## Substitution energy, maximum gap near the Fermi level and distance to the site's neighbours across point defects in crystals that contain bromine

Here are 8 point defects in crystals that contain bromine, each with its substitution energy, maximum gap near the Fermi level and distance to the site's neighbours. The numbers come from calculations with PBEsol, run in Quantum ESPRESSO 7.5.

```
crystal   crystal structure                      defect  substitution energy (eV)  max. gap near the Fermi level (eV)  mean distance to neighbours (Å)
LiBr              rock salt  Cl-doped, cell of 32 atoms                    −0.344                                4.98                             2.62
PbBrF                P4/nmm  Cl-doped, cell of 24 atoms                    −0.218                                2.55                             3.37
RbBr              rock salt   I-doped, cell of 32 atoms                     0.512                                4.08                             3.53
Cu4BrCl3               P3m1  Se-doped, cell of 32 atoms                     0.649                                0.50                             2.28
CaBr2                  Pnnm   I-doped, cell of 24 atoms                     0.653                                4.10                             3.06
LiH2BrO                Cmcm  Se-doped, cell of 40 atoms                     2.915                                3.42                             2.28
KBr               CsCl type  Se-doped, cell of 32 atoms                     3.067                                3.23                             3.40
BaSrBrN                 R3m   C-doped, cell of 28 atoms                     3.838                                0.59                             2.78
```

The distance to the site's neighbours and the maximum gap near the Fermi level do not follow each other in any obvious way.